Computed substitution energy, change in volume per atom and distance to the site's neighbours for point defects in crystals that contain selenium

Calculations with PET-OMat-S, carried out in UPET, provide the substitution energy, change in volume per atom and distance to the site's neighbours of the 14 point defects in crystals that contain selenium listed below.

```
crystal      crystal structure                                                                defect  substitution energy (eV)  change in volume (%)  mean distance to neighbours (Å)
VTl3Se4                  I-43m                                            Cl-doped, cell of 32 atoms                     −1.04                  1.23                           2.2312
YHSe                     P-6m2  Ca-doped, +0.5% biaxial strain in the (0001) plane, cell of 24 atoms                      1.10                  0.09                           2.3199
NbTl3Se4                 I-43m                                            Mo-doped, cell of 32 atoms                      1.45                  0.08                           2.3424
Se                      P3_121                                             P-doped, cell of 27 atoms                      0.52                  0.43                           2.3495
Ga4CdAs4Se                 R3m                                            Zn-doped, cell of 30 atoms                      0.52                 −0.32                           2.4846
Cd4TeSe3                  P3m1   P-doped, +2.4% biaxial strain in the (0001) plane, cell of 32 atoms                      1.60                 −0.31                           2.5481
CdSe               zinc blende                                            Mn-doped, cell of 32 atoms                      0.41                 −0.99                           2.5583
Zn3Cd3Se2S4               P3m1                                            Cl-doped, cell of 36 atoms                      0.18                  1.25                           2.7613
CdCuAgSnSe4                I-4                                            Cl-doped, cell of 40 atoms                     −0.49                  0.47                           2.7652
MgZn4Se4S                  R3m                                            Bi-doped, cell of 30 atoms                      2.10                  3.25                           2.8014
YSe                     I4/mmm   Cl-doped, −2.4% biaxial strain in the (001) plane, cell of 32 atoms                      0.92                  0.05                           2.8932
NaInSe2                   R-3m                                            Hg-doped, cell of 28 atoms                      1.80                  0.36                           2.8992
MgMnTeSe                    Cm                                            Bi-doped, cell of 32 atoms                      0.58                  2.70                           3.0075
EuY2Se4                  I-42d                                            Sr-doped, cell of 28 atoms                     −0.07                  1.85                           3.1615
```

The highest substitution energy in the table belongs to Bi-doped MgZn4Se4S (2.10 eV). The lowest belongs to Cl-doped VTl3Se4 (−1.04 eV). No clear relation between change in volume per atom and substitution energy is apparent in this table. All defects considered are neutral. Their energies are given for atoms exchanged with the pure elements.